## Listing of elastic constant C12, Debye temperature and density for crystals that contain phosphorus

Below are 11 crystals that contain phosphorus with their elastic constant C12, Debye temperature and density, each calculated in UPET using PET-MAD-S 1.6.

```
crystal       structure  C12 (GPa)  elastic Debye temperature (K)  density (g/cm³)
Al3Ga2AsP4          R3m       46.0                          447.0            3.333
Ta2AsP            P-6m2       92.6                          387.5           11.757
Al4SbAs2P          P3m1       44.9                          369.4            3.571
AlGa2As2P          P3m1       41.3                          367.6            4.368
Ga2InP3            P3m1       44.6                          364.4            4.361
GaPO4               I-4      -10.1                          343.6            3.077
AlIn6P7             R3m       45.8                          304.7            4.437
InP         zinc blende       52.1                          283.7            4.706
La3AlP            Pm-3m        5.1                          244.0            4.623
YZnAgP2            P3m1       63.0                          222.2            5.553
Cs2Rb2PI           R-3m        7.7                           88.7            3.033
```

Crystals with a higher density tend to have a higher elastic constant C12 as well. Not every pair follows the rule. The density of La3AlP is higher than that of Al3Ga2AsP4, 4.623 g/cm³ against 3.333 g/cm³, yet its elastic constant C12, 5.1 GPa, is lower than that of Al3Ga2AsP4, 46.0 GPa. Of all entries, Cs2Rb2PI shows the lowest density, 3.033 g/cm³, and Ta2AsP the highest density, 11.757 g/cm³. The elastic constant C12 of InP, 52.1 GPa, differs clearly from that of La3AlP, 5.1 GPa, although their densities are close (4.706 g/cm³ and 4.623 g/cm³).